The lattice parameter a and density given here for 8 crystals of space group P4/mmm that contain fluorine are results of SCAN calculations run in VASP. Unlike the other columns, the mean atomic mass is not calculated but taken from the formula.

| crystal | a (Å) | density (g/cm³) | mean atomic mass (u) |
|---|---|---|---|
| AlH2F | 3.35 | 1.960 | 12.00 |
| ScH2F | 3.87 | 1.823 | 16.49 |
| GaH2F | 3.38 | 3.379 | 22.68 |
| InH2F | 3.74 | 3.770 | 33.96 |
| NbOF2 | 4.12 | 3.711 | 36.73 |
| NbSF2 | 4.11 | 3.409 | 40.74 |
| NbSeF2 | 4.11 | 4.165 | 52.47 |
| NbTeF2 | 4.11 | 4.713 | 64.63 |

The largest lattice parameter a in the table belongs to NbOF2, at 4.12 Å, and the smallest to AlH2F, at 3.35 Å. A higher mean atomic mass mostly goes with a larger lattice parameter a in this table. Compared with NbOF2, NbSeF2 goes against the tendency. Its mean atomic mass is higher (52.47 u against 36.73 u), but its lattice parameter a is smaller (4.11 Å against 4.12 Å). For the 4 crystals that contain niobium, the mean lattice parameter a is 4.11 Å, against 3.58 Å for the rest.